**Log entry: density, shear modulus, formation energy and transverse speed of sound of crystals of the Cu3Au type**

For 14 crystals of the Cu3Au type we now have density, shear modulus, formation energy and transverse speed of sound, calculated at the PET-OMAD-S level in UPET 0.3.1. They are all in the table.

| crystal | density (g/cm³) | shear modulus (GPa) | formation energy (eV/atom) | transverse speed of sound (km/s) |
|---|---|---|---|---|
| Mg3Sn | 3.654 | 26 | -0.16 | 2.675 |
| La3Y | 6.315 | 6 | 0.06 | 0.951 |
| HfAl3 | 6.455 | 46 | -0.37 | 2.680 |
| TiZn3 | 7.079 | 49 | -0.22 | 2.632 |
| ScIn3 | 7.350 | 27 | -0.37 | 1.899 |
| InCu3 | 9.297 | 39 | 0.02 | 2.054 |
| CaPb3 | 9.556 | 15 | -0.37 | 1.261 |
| HfZn3 | 9.812 | 51 | -0.19 | 2.281 |
| ZnAg3 | 10.167 | 37 | -0.05 | 1.915 |
| InAg3 | 10.251 | 21 | -0.05 | 1.431 |
| AgMo3 | 10.691 | 80 | 0.42 | 2.740 |
| Ag3Rh | 11.208 | 35 | 0.26 | 1.775 |
| CuPd3 | 11.508 | 48 | -0.05 | 2.049 |
| AuPt3 | 21.001 | 40 | 0.05 | 1.381 |

Of all crystals in the table, AgMo3 has the highest shear modulus (80 GPa) and La3Y the lowest shear modulus (6 GPa). Roughly speaking, transverse speed of sound follows shear modulus: a higher shear modulus mostly goes with a higher transverse speed of sound. Compare AuPt3 with Mg3Sn: shear modulus is 40 GPa and 26 GPa, transverse speed of sound is 1.381 km/s and 2.675 km/s. So AuPt3 has the higher shear modulus but the lower transverse speed of sound.